Below are volume per atom and density of 20 crystals of four elements. They come from rigid-ion Morse calculations run in LAMMPS. No calculation was needed for the mean atomic mass. The formula gives it.

```
crystal              volume per atom (Å³)  mean atomic mass (u)  density (g/cm³)
Ba2TiSnO6 (Fm-3m)                  13.399                 53.72              6.7
BaSr3Sn4O12 (P-42m)                13.601                 53.35              6.5
BaFe2SnO6 (R32)                    11.950                 46.37              6.4
Ba2ZrTiO6 (Cmcm)                   13.749                 50.97              6.2
Ba2SrZr3O9 (P-3m1)                 14.645                 52.00              5.9
BaZrAl2O6 (R32)                    10.925                 37.85              5.8
TiZn2SnO6 (C2/m)                   12.086                 39.33              5.4
Ba2CaTi3O9 (Cmmm)                  12.353                 40.16              5.4
Zr2SiGeO8 (Cmm2)                   10.782                 34.26              5.3
TiSi2SnO8 (Cmmm)                    9.719                 29.23              5.0
Ca3ZrSn2O9 (Cmmm)                  13.327                 39.52              4.9
ZrSi2GeO8 (Imm2)                    9.815                 29.00              4.9
ZrSi2GeO8 (I-4)                     9.870                 29.00              4.9
ZrTi2GeO8 (P2)                     11.832                 32.30              4.5
Mg4ZrSnO8 (P2/m)                   11.391                 31.08              4.5
MgZnAl4O8 (Cm)                      9.584                 23.26              4.0
Sc2SiGeO7 (Cm)                     12.129                 27.51              3.8
CaSc2TiO6 (Imm2)                   12.217                 27.39              3.7
TiSiSnO6 (P1)                      15.222                 32.30              3.5
Mg2TiSiO6 (Cm)                     10.995                 22.06              3.3
```

The density ranges from 3.3 g/cm³ for Mg2TiSiO6 to 6.7 g/cm³ for Ba2TiSnO6. Where the density is higher, the mean atomic mass is usually higher too. The tendency does not hold for ZrSi2GeO8 (Imm2) and TiSiSnO6. ZrSi2GeO8 (Imm2) has a higher density (4.9 g/cm³ vs. 3.5 g/cm³). Its mean atomic mass is nonetheless lower (29.00 u vs. 32.30 u). Density equals mean atomic mass divided by volume per atom. For TiSiSnO6 the volume per atom is 15.222 Å³. For ZrSi2GeO8 (Imm2) it is 9.815 Å³. This difference makes TiSiSnO6 less dense than ZrSi2GeO8 (Imm2), even with its heavier atoms. Ba2SrZr3O9 and BaZrAl2O6 have nearly the same density, 5.9 g/cm³ and 5.8 g/cm³. Their mean atomic mass differs clearly: 52.00 u against 37.85 u. Averaged over the 7 crystals that contain barium, the density is 6.1 g/cm³. The remaining crystals give 4.4 g/cm³.